Calculations with Stillinger-Weber in LAMMPS give the Young's modulus, transverse speed of sound, elastic constant C12 and elastic constant C33 of the 16 crystals of two elements shown in the table.

```
crystal  structure  Young's modulus (GPa)  transverse speed of sound (km/s)  C12 (GPa)  C33 (GPa)
CdTe        P6_422                  24.19                              1.17      34.68       72.6
ZnTe           R3m                  53.34                              1.89      38.44       81.8
ZnTe      wurtzite                  53.36                              1.89      38.49       81.8
HgSe      wurtzite                  50.37                              1.51      40.25       82.0
HgTe        P6_422                  19.14                              0.87      42.05       91.3
CdSe      wurtzite                  78.57                              2.33      33.84      101.3
ZnSe      wurtzite                  71.02                              2.27      45.30      103.1
ZnSe           R3m                  70.96                              2.27      45.31      103.2
ZnSe        P6_3mc                  70.91                              2.27      45.44      103.2
HgS       wurtzite                  65.04                              1.78      54.02      107.7
HgS         P6_3mc                  65.03                              1.78      54.04      107.8
ZnS         P6_3mc                  60.94                              2.33      65.03      111.4
ZnS       wurtzite                  61.01                              2.33      64.74      111.7
ZnS            R3m                  61.21                              2.33      65.27      111.8
CdS         P6_3mc                 101.89                              2.94      34.49      123.2
GaN       wurtzite                 270.78                              4.18     139.97      369.5
```

The Young's modulus is highest for GaN and lowest for HgTe, at 270.78 GPa and 19.14 GPa respectively. As a rule, though not without exception, a crystal with a higher transverse speed of sound also has a higher Young's modulus. An exception: ZnS (P6_3mc) has a higher transverse speed of sound than HgS (wurtzite) (2.33 km/s and 1.78 km/s), but the Young's modulus of ZnS (P6_3mc), 60.94 GPa, is lower than that of HgS (wurtzite), 65.04 GPa. The series ZnS (P6_3mc) 60.94 GPa, CdS 101.89 GPa, HgS (P6_3mc) 65.03 GPa varies only one element down a group of the periodic table. The Young's modulus does not move consistently in either direction.